**Worked example: minimum direct gaps for crystals of space group P-3m1 that contain oxygen**

The minimum direct gaps of 7 crystals of space group P-3m1 that contain oxygen are given below. These values come from calculations with HSE06@PBE in GPAW. The crystal structures were relaxed beforehand with PBEsol. The mean atomic masses require no calculation. They are taken from the formulas.

\begin{tabular}{lrr}
\hline
crystal & minimum direct gap (eV) & mean atomic mass (u) \\
\hline
Sr3SeO2 & 2.9 & 62.30 \\
Sr3TeO2 & 1.1 & 70.41 \\
Sr3SO2 & 3.9 & 54.49 \\
K2Al2Sb2O7 & 4.8 & 37.51 \\
KNaSeO4 & 5.6 & 29.29 \\
Mg2HgO3 & 2.4 & 49.53 \\
Hf2GeO6 & 3.8 & 58.40 \\
\hline
\end{tabular}

A tendency appears when we sort by the minimum direct gap. As the minimum direct gap becomes larger, the mean atomic mass mostly becomes lower. An example against the trend is Hf2GeO6 compared with Mg2HgO3. With 3.8 eV against 2.4 eV, Hf2GeO6 has the larger minimum direct gap. Its mean atomic mass, however, is higher: 58.40 u against 49.53 u.